The outward shift of the neighbours and gap between filled and empty levels of 8 point defects in crystals that contain hydrogen were obtained from PBE calculations performed with VASP and are collected in the table.

\begin{tabular}{lrrrr}
\hline
crystal & crystal structure & defect & mean outward shift of neighbours (Å) & gap between filled and empty levels (eV) \\
\hline
CsRbH2 & R-3m & Rb-on-Cs antisite, cell of 28 atoms & -0.09 & 2.576 \\
MgMoH2O5 & P-1 & Mo vacancy, cell of 35 atoms & -0.69 & 2.254 \\
CrInH2O4 & Pm & Cr-on-In antisite, cell of 32 atoms & -0.13 & 1.099 \\
BaTiTe2H2 & Pmm2 & Te vacancy (10-fold site), +0.75\% biaxial strain in the (100) plane, cell of 23 atoms & -0.15 & 0.054 \\
Sr2FeH6 & Fm-3m & Fe vacancy, cell of 35 atoms & 0.42 & 0.000 \\
ZnSiH6 & Imma & Zn vacancy, cell of 31 atoms & 0.14 & 0.000 \\
KCuH3 & I4/mcm & H vacancy (1-fold site), cell of 29 atoms & 0.36 & 0.000 \\
Sr2H3I & P-3m1 & I vacancy, cell of 23 atoms & -0.01 & 0.000 \\
\hline
\end{tabular}

A tendency is observed for the gap between filled and empty levels to be smaller where the outward shift of the neighbours is larger. Not every pair fits. For the Rb-on-Cs antisite in CsRbH2 the outward shift of the neighbours is -0.09 Å and the gap between filled and empty levels is 2.576 eV. For the Te vacancy in BaTiTe2H2 they are -0.15 Å and 0.054 eV. The gap between filled and empty levels of the Rb-on-Cs antisite in CsRbH2 is larger, although its outward shift of the neighbours is larger. Of all entries, the Fe vacancy in Sr2FeH6 has the largest outward shift of the neighbours and the Mo vacancy in MgMoH2O5 the smallest, with 0.42 Å and -0.69 Å respectively.